**A table of volume per atom, net spin moment per atom and density for crystals that contain cobalt**

For 10 crystals that contain cobalt we list here the volume per atom, net spin moment per atom and density, which were obtained from calculations with r2SCAN, carried out in GPAW.

```
crystal           volume per atom (Å³)  net moment per atom (μB)  density (g/cm³)
Fe7Co (Im-3m)                   11.649                     2.530            8.016
Co7Ni (Pmm2)                    10.701                     1.640            9.140
Co6NiIr (P-6m2)                 11.307                     1.540           11.097
LaFeCo (Imma)                   17.432                     1.021            8.055
TiNbCo4 (F-43m)                 12.716                     0.889            8.194
TaAlCo6 (P-6m2)                 11.727                     0.830            9.939
AlCoAg (P3m1)                   14.382                     0.509            7.458
CoSi (CsCl type)                10.631                     0.448            6.796
CoH4Cl2O2 (C2/m)                11.903                     0.333            2.571
Al3Co (P-3m1)                   14.006                     0.205            4.146
```

The largest net spin moment per atom in the table belongs to Fe7Co and the smallest to Al3Co, the two values being 2.530 μB and 0.205 μB. The net spin moment per atom and the density tend to go together: where the net spin moment per atom is larger, the density is mostly higher as well. The tendency does not hold everywhere. Compared with TaAlCo6, Fe7Co has the larger net spin moment per atom (2.530 μB against 0.830 μB) but a density that is lower, 8.016 g/cm³ against 9.939 g/cm³. Averaged over the 3 crystals that contain aluminium, the net spin moment per atom comes to 0.515 μB, compared with 1.200 μB for the remainder.